Listed here are 6 films with (110) faces, each with its mean nearest-neighbour distance and surface energy as calculated in UPET at the PET-OMat-S level.

| crystal | crystal structure | film | mean nearest-neighbour distance (Å) | surface energy (J/m²) |
|---|---|---|---|---|
| Co(110) | fcc | 12.4 Å | 2.424 | 2.5 |
| LaB6(110) | Pm-3m | 5.8 Å | 1.876 | 2.4 |
| Fe2CoNi(110) | Pmmm | 6.2 Å | 2.471 | 2.1 |
| NiPd(110) | P4/mmm | 9.6 Å | 2.580 | 1.8 |
| AlGaAu(110) | half-Heusler | 6.5 Å | 2.619 | 0.8 |
| Mg2ZnAg(110) | Heusler | 7.0 Å | 2.847 | 0.7 |

There is a general tendency for the mean nearest-neighbour distance to be smaller in crystals whose surface energy is higher, with some exceptions. One exception to this is Co(110), which has a higher surface energy than LaB6(110) (2.5 J/m² against 2.4 J/m²), yet its mean nearest-neighbour distance of 2.424 Å is larger than the 1.876 Å of LaB6(110). Co(110) shows the highest surface energy in this set, 2.5 J/m², and Mg2ZnAg(110) the lowest, 0.7 J/m².